Data set of crystals of four elements with minimum optical phonon frequency, band gap and Young's modulus

With PBE in SIESTA, the minimum optical phonon frequency, band gap and Young's modulus were calculated for 16 crystals of four elements. The table collects the results. No calculation is needed for the mean atomic mass, which follows from the formula alone.

```
crystal,structure,min. optical phonon at Γ (cm⁻¹),band gap (eV),mean atomic mass (u),Young's modulus (GPa)
Li2HfNiS4,P2/m,-86.50,0.00,47.4,70
Cr2FeRuN,P4/mmm,-178.29,0.00,55.0,423
Ca4Li2ZnCd,R-3m,62.89,0.00,44.0,39
TiAlIrRu,P4mm,138.00,0.00,92.0,250
AlGa2SbP2,P3m1,48.71,0.00,58.4,91
MgZnNF,P3m1,112.38,0.00,30.7,79
Hf2TiCN2,P-3m1,113.76,0.00,74.1,426
PdPtBiSb,P3m1,75.47,0.00,158.1,65
LiMgAuSn,F-43m,106.74,0.00,86.7,48
TiTl2AgF6,Fm-3m,-60.29,0.00,67.8,14
MgCd2HgTe4,Cm,26.83,0.78,120.0,35
NaLiTa2O4,P-3m1,52.87,1.60,57.0,248
Li2TaAsO6,R-3,57.94,2.25,36.6,263
Li2TaSbO6,R-3,-92.88,2.51,41.3,241
Ba2ScNbO6,Fm-3m,102.84,2.61,50.9,227
NaLiBrCl,R3m,86.04,4.54,36.3,37
```

At the top end of the Young's modulus range stands Hf2TiCN2 with 426 GPa. The bottom end is TiTl2AgF6 with 14 GPa. In this table, minimum optical phonon frequency and Young's modulus show no clear relation. A close match in minimum optical phonon frequency does not mean a close match in Young's modulus. MgZnNF has 112.38 cm⁻¹ and Hf2TiCN2 113.76 cm⁻¹, yet the Young's modulus is 79 GPa for the one and 426 GPa for the other.

Phonon frequencies below zero in this table are imaginary frequencies written with a minus sign. They show that the structure is not stable in this form.